Table of maximum atomic spin moments for crystals that contain hafnium

The table below lists the maximum atomic spin moments I have calculated so far for 11 crystals that contain hafnium, using revTPSS in VASP. The crystal structures used here had already been relaxed with PBEsol before I ran these calculations. The mean atomic mass in the table is not a calculated result. It follows directly from the formula of each crystal.

```
crystal             mean atomic mass (u)  max. spin moment of an atom (μB)
HfVO4 (I-4m2)                       48.9                             1.032
HfTi2NbO8 (P422)                    41.3                             0.753
HfCrC2 (P4/mmm)                     63.6                             1.886
BaHfFe2O6 (R32)                     52.4                             2.762
Hf2CoNiSi2 (R3m)                    88.5                             0.468
Hf2NbMoO8 (Amm2)                    56.2                             1.587
HfVO4 (Pmn2_1)                      48.9                             0.981
BaHfFe2O6 (P4/mmm)                  52.4                             1.096
CaHfFe2O6 (R32)                     42.6                             2.610
HfCrCN (Cm)                         64.1                             2.188
HfVO4 (P-4m2)                       48.9                             1.033
```

The maximum atomic spin moment ranges from 0.468 μB for Hf2CoNiSi2 to 2.762 μB for BaHfFe2O6 (R32). Knowing the mean atomic mass of a crystal here tells me little about its maximum atomic spin moment. The mean maximum atomic spin moment differs between the two groups, at 2.156 μB for the 3 crystals that contain iron and 1.241 μB for all others.

These results do not establish that all of the crystals can be made. Some of them exist so far only on paper.